We calculated the minimum direct gaps of 17 crystals that contain gallium with PBE+D3, using SIESTA 5.4.2. The table collects the results. The crystal structures were relaxed beforehand with PBE, a different method from the one used here. The mean atomic mass is not a calculated result. It follows from the formula.

| crystal | structure | minimum direct gap (eV) | mean atomic mass (u) |
|---|---|---|---|
| AlGaO3 | C2/m | 3.018 | 28.94 |
| AlGaO3 | R3c | 3.658 | 28.94 |
| CaGa4O7 | C2/c | 2.487 | 35.91 |
| Al2GaP3 | I-4m2 | 1.841 | 36.10 |
| Ga2O3 | C2/m | 1.928 | 37.49 |
| LuAl2GaO6 | R3 | 3.750 | 39.47 |
| GaAlP2 | Pmc2_1 | 1.649 | 39.66 |
| GaN | wurtzite | 1.764 | 41.87 |
| Na2LiGaAs2 | Cmce | 0.667 | 45.41 |
| AlGa4P5 | I-4 | 2.087 | 46.07 |
| Ga2S3 | Cc | 1.638 | 47.13 |
| GaP | zinc blende | 1.786 | 50.35 |
| Ga10SbAsP8 | Pm | 0.399 | 57.09 |
| Ga3In4P7 | R3m | 0.615 | 63.23 |
| Ga3As2P | Cm | 0.624 | 65.00 |
| Ga4As3P | Amm2 | 0.571 | 66.83 |
| RbGa3 | I-4m2 | 0.296 | 73.66 |

- Crystals with a larger minimum direct gap mostly have a lower mean atomic mass.
- Compare LuAl2GaO6 and CaGa4O7. The minimum direct gap of LuAl2GaO6 is larger, 3.750 eV against 2.487 eV, but its mean atomic mass is higher: 39.47 u against 35.91 u.
- Another pair that does not fit is AlGa4P5 and GaAlP2. With 2.087 eV against 1.649 eV, AlGa4P5 has the larger minimum direct gap. Its mean atomic mass, however, is higher: 46.07 u for AlGa4P5 against 39.66 u for GaAlP2.